# Results for point defects in crystals that contain silicon: density of states near the Fermi level, distance to the site's neighbours and change in volume per atom

This table collects the density of states near the Fermi level, distance to the site's neighbours and change in volume per atom of 6 point defects in crystals that contain silicon. Each value was calculated in GPAW with PBE.

| crystal | crystal structure | defect | DOS within 0.4 eV of the Fermi level (states/eV per atom) | mean distance to neighbours (Å) | change in volume (%) |
|---|---|---|---|---|---|
| SiGeC | C2/m | 8.33% Ga | 0.1 | 2.036 | 0.259 |
| Ta2NbSi6 | C222 | Hf-doped, cell of 36 atoms | 0.3 | 2.745 | 0.779 |
| Co3NiSi8 | Pmmm | Cu-doped, cell of 24 atoms | 0.2 | 2.401 | 1.329 |
| PtSi | Pnma | 25% Ag | 0.3 | 2.762 | 3.288 |
| TiSi2 | Cmcm | 25% Ge | 0.3 | 2.634 | 3.534 |
| PdPt3Si4 | Pm | 25% As | 0.3 | 2.728 | 4.230 |

The change in volume per atom and the density of states near the Fermi level tend to rise together: where the change in volume per atom is larger, the density of states near the Fermi level is mostly higher too. The comparison of Cu-doped Co3NiSi8 with Hf-doped Ta2NbSi6 departs from the trend: the change in volume per atom is 1.329 % for Cu-doped Co3NiSi8 and 0.779 % for Hf-doped Ta2NbSi6, but the density of states near the Fermi level is 0.2 states/eV per atom and 0.3 states/eV per atom, so Cu-doped Co3NiSi8 has the lower value. With 4.230 %, the change in volume per atom of PdPt3Si4 with 25% As is the largest in the table. That of SiGeC with 8.33% Ga, 0.259 %, is the smallest.